Crystals of space group C2/m that contain oxygen: band gaps

The table lists the band gaps of 8 crystals of space group C2/m that contain oxygen, as calculated with SCAN in VASP. Prior to these calculations, the structures were relaxed with r2SCAN. The mean atomic mass is derived from the formula of each crystal rather than calculated.

| crystal | band gap (eV) | mean atomic mass (u) |
|---|---|---|
| TaNO | 2.558 | 70.32 |
| FeRuBi2O6 | 0.000 | 67.09 |
| TiRuBi2O6 | 0.000 | 66.29 |
| ZrHfO4 | 4.655 | 55.62 |
| MgZn2SnO4 | 1.136 | 42.22 |
| Sc2FeRuO6 | 0.000 | 34.28 |
| Y2Si2O7 | 5.362 | 31.45 |
| NaNiO2 | 0.165 | 28.42 |

The 3 crystals that contain ruthenium have a mean band gap of 0.000 eV, the others one of 2.775 eV. No clear relation between band gap and mean atomic mass is seen in this table.